Computed work function and density of states near the Fermi level for films with (110) faces

For 10 films with (110) faces, we calculated the work function and density of states near the Fermi level with WC in Quantum ESPRESSO, and the results are collected in the table below. For the geometries, we relied on an earlier relaxation with PBEsol.

```
crystal         crystal structure                    film  work function (eV)  DOS within 0.2 eV of the Fermi level (states/eV per atom)
CoRuSi2(110)               P4/mmm                   8.1 Å                 4.8                                                       0.39
Ti2NbN3(110)               I4/mmm                   8.6 Å                 3.0                                                       0.47
SnPb(110)                    Pmma                  11.8 Å                 3.9                                                       0.57
NiPt(110)                  P4/mmm                   9.5 Å                 5.4                                                       1.54
Ta(110)                       bcc                  18.6 Å                 4.8                                                       1.30
MgTa2CdN4(110)                  –  9 Å, Cd at the surface                 2.8                                                       0.28
V2N(110)                 I4_1/amd                   7.0 Å                 3.6                                                       0.94
ZrN(110)                rock salt                   9.7 Å                 2.7                                                       0.34
HfRu(110)               CsCl type                  11.3 Å                 4.5                                                       0.60
TiNbC2(110)                P4/mmm                  11.0 Å                 3.8                                                       0.35
```

Among the crystals listed, the largest work function is found for NiPt(110), at 5.4 eV, while ZrN(110) has the smallest, at 2.7 eV. A larger work function is, for most entries, accompanied by a higher density of states near the Fermi level. Exceptions do occur. CoRuSi2(110) has a larger work function than V2N(110) (4.8 eV against 3.6 eV), yet its density of states near the Fermi level is lower (0.39 states/eV per atom against 0.94 states/eV per atom). Nor does the tendency hold for TiNbC2(110) and Ti2NbN3(110). Here the work function of TiNbC2(110), 3.8 eV, is larger than the 3.0 eV of Ti2NbN3(110), but the corresponding density of states near the Fermi level values are 0.35 states/eV per atom and 0.47 states/eV per atom, so the density of states near the Fermi level of TiNbC2(110) is lower.